**Tantalum-doped crystals that contain sulfur: change in volume per atom and distance to the site's neighbours**

Below are the change in volume per atom and distance to the site's neighbours of 6 tantalum-doped crystals that contain sulfur. The values come from r2SCAN calculations done in the unnamed plane-wave code, not from measurement.

| crystal | crystal structure | defect | change in volume (%) | mean distance to neighbours (Å) |
|---|---|---|---|---|
| TiS2 | Fd-3m | Ta-doped, cell of 48 atoms | 0.2 | 2.443 |
| MgZr2PbS6 | Pmm2 | Ta-doped, cell of 30 atoms | -0.5 | 2.419 |
| Nb3S4 | P6_3/m | Ta-doped, cell of 28 atoms | -0.1 | 2.613 |
| ZnS | wurtzite | Ta-doped, cell of 36 atoms | 1.5 | 2.426 |
| V2AuPdS4 | P-3m1 | Ta-doped, cell of 32 atoms | 1.7 | 2.412 |
| Cu2ZnSnS4 | I-4 | Ta-doped, cell of 40 atoms | 2.0 | 2.316 |

The largest distance to the site's neighbours belongs to Ta-doped Nb3S4, at 2.613 Å. The smallest belongs to Ta-doped Cu2ZnSnS4, at 2.316 Å. In most cases, the crystal with the larger change in volume per atom has the smaller distance to the site's neighbours. An example that does not fit is Ta-doped TiS2, whose change in volume per atom (0.2 %) is larger than that of Ta-doped MgZr2PbS6 (-0.5 %), although its distance to the site's neighbours (2.443 Å) is larger than that of Ta-doped MgZr2PbS6 (2.419 Å).